The table lists substitution energy, distance to the site's neighbours and change in volume per atom for 9 tin-doped crystals. I calculated every value with PBEsol, running Quantum ESPRESSO 7.5.

| crystal | crystal structure | defect | substitution energy (eV) | mean distance to neighbours (Å) | change in volume (%) |
|---|---|---|---|---|---|
| Nb2InC | P6_3/mmc | Sn-doped, cell of 32 atoms | −0.08 | 3.079 | −0.125 |
| Al4CuPt | R-3m | Sn-doped, cell of 24 atoms | 0.35 | 2.814 | 1.865 |
| RuBiO3 | R3c | Sn-doped, cell of 30 atoms | −0.39 | 2.293 | −1.280 |
| AlGa2InO6 | R3 | Sn-doped, cell of 40 atoms | 1.48 | 2.168 | 1.015 |
| TiN | rock salt | Sn-doped, cell of 32 atoms | 6.64 | 2.143 | 2.393 |
| GaAlN2 | P3m1 | Sn-doped, cell of 32 atoms | 3.35 | 2.101 | 2.946 |
| GaN | wurtzite | Sn-doped, cell of 36 atoms | 2.92 | 2.086 | 2.740 |
| Cr2O3 | R-3c | Sn-doped, cell of 40 atoms | 3.18 | 2.071 | 2.885 |
| GaInN2 | R3m | Sn-doped, cell of 28 atoms | 0.41 | 2.068 | 0.625 |

Of all the crystals here, Sn-doped TiN has the highest substitution energy (6.64 eV) and Sn-doped RuBiO3 the lowest (−0.39 eV). Crystals with a larger change in volume per atom mostly have a higher substitution energy as well, though not in every case. Compare Sn-doped Cr2O3 with Sn-doped TiN. The change in volume per atom of Sn-doped Cr2O3 is larger (2.885 % against 2.393 %), and still its substitution energy of 3.18 eV is lower than that of Sn-doped TiN, which is 6.64 eV. For the defects, I assumed neutral charge, with energies given for exchange of atoms with the pure elements.